Listed below are 16 films with (11-20) faces that contain carbon with their surface energy and minimum direct gap, all calculated with PBE in CP2K.

```
crystal           crystal structure   film  surface energy (J/m²)  minimum direct gap (eV)
SnGeSiC(11-20)                 P3m1  7.5 Å                   0.78                     0.18
Si3GeSnC3(11-20)               P3m1  8.5 Å                   0.73                     0.21
Al2CO(11-20)                    R3m  8.1 Å                   1.37                     0.22
GePb4C3(11-20)                 P3m1  7.9 Å                   0.62                     0.26
SiSnC2(11-20)                P6_3mc  8.4 Å                   1.68                     0.42
SiGe2C(11-20)                  P3m1  7.2 Å                   0.67                     0.56
GePb3C2(11-20)                 P3m1  4.0 Å                   0.53                     0.63
Ge3C(11-20)                     R3m  3.7 Å                   0.41                     0.70
TiSiC2(11-20)                  P3m1  6.5 Å                   1.88                     0.79
BaCd2TeC(11-20)                P3m1  4.4 Å                   0.35                     0.80
HfSiC2(11-20)                   R3m  6.6 Å                   1.64                     0.81
Si2GeSnC2(11-20)               P3m1  3.5 Å                   0.65                     0.84
Al2CS(11-20)                   P3m1  5.2 Å                   1.28                     0.84
Sc2SeC(11-20)                   R3m  7.6 Å                   0.66                     1.03
In2CO(11-20)                    R3m  3.7 Å                   0.78                     1.11
Cs2PdC2(11-20)                P-3m1  8.6 Å                   0.27                     1.32
```

Comparing surface energy with minimum direct gap across the entries reveals no clear pattern. For SiGe2C(11-20) and Sc2SeC(11-20), the surface energy hardly differs (0.67 J/m² against 0.66 J/m²), while the minimum direct gap does (0.56 eV against 1.03 eV).